Maximum atomic spin moment and maximum gap near the Fermi level of point defects in crystals that contain zirconium

The following table gives calculated values of maximum atomic spin moment and maximum gap near the Fermi level for 8 point defects in crystals that contain zirconium. All calculations used HSE06 and were run in the unnamed plane-wave code. All structures had been relaxed with PBEsol before these calculations were made.

```
crystal     crystal structure                                      defect  max. spin moment of an atom (μB)  max. gap near the Fermi level (eV)
Ba2ZrTiO6               Fm-3m                 O vacancy, cell of 39 atoms                              0.17                                 2.2
ZrO2                 P4_2/nmc                  Ga-doped, cell of 24 atoms                              0.15                                 5.3
ZrHf2TiO8                  Pm  Hf vacancy (site 1 of 2), cell of 23 atoms                              0.82                                 2.2
ZrHf2Si3N8                 P1   N vacancy (site 8 of 8), cell of 27 atoms                              0.10                                 1.3
ZrHfO4                P-42_1m                Hf vacancy, cell of 23 atoms                              0.91                                 3.0
ZrTiO4                   P2/c                Ti vacancy, cell of 35 atoms                              0.78                                 2.2
ZrHf3O8                  Pmm2  Hf vacancy (site 2 of 2), cell of 23 atoms                              0.74                                 3.5
Ba2ZrHfO6              P4/mmm            F interstitial, cell of 31 atoms                              0.71                                 2.8
```

Of all entries, Ga-doped ZrO2 has the largest maximum gap near the Fermi level (5.3 eV) and the N vacancy in ZrHf2Si3N8 the smallest (1.3 eV). No clear trend connects the maximum atomic spin moment with the maximum gap near the Fermi level for these crystals.